## Table: maximum atomic spin moment and Fermi velocity for crystals of four elements

For this entry we calculated the maximum atomic spin moment and Fermi velocity of 9 crystals of four elements, using LDA as implemented in FLEUR. Keep in mind that the geometries were taken from a PBE relaxation done beforehand.

\begin{tabular}{lrrr}
\hline
crystal & structure & max. spin moment of an atom (μB) & mean Fermi velocity (×10⁵ m/s) \\
\hline
MnCoNiPd & Pmmm & 3.064 & 2.21 \\
ZrMnInAu & P4mm & 2.894 & 2.88 \\
AlFeNiRu & F-43m & 2.815 & 2.18 \\
AlFeNiPt & F-43m & 2.798 & 2.51 \\
AlFeNiAg & F-43m & 2.696 & 2.94 \\
CoAuPtSn & F-43m & 1.483 & 2.30 \\
VFeIrGe & F-43m & 1.471 & 1.83 \\
ZrInFeAu & P4mm & 1.415 & 3.42 \\
VFeNiGe & F-43m & 0.569 & 1.39 \\
\hline
\end{tabular}

The maximum atomic spin moment ranges from 0.569 μB for VFeNiGe up to 3.064 μB for MnCoNiPd. Plotting the maximum atomic spin moment against the Fermi velocity for this set gives no clear pattern. Averaged over the 3 crystals that contain aluminium, the maximum atomic spin moment is 2.770 μB, compared with 1.816 μB for the remaining ones.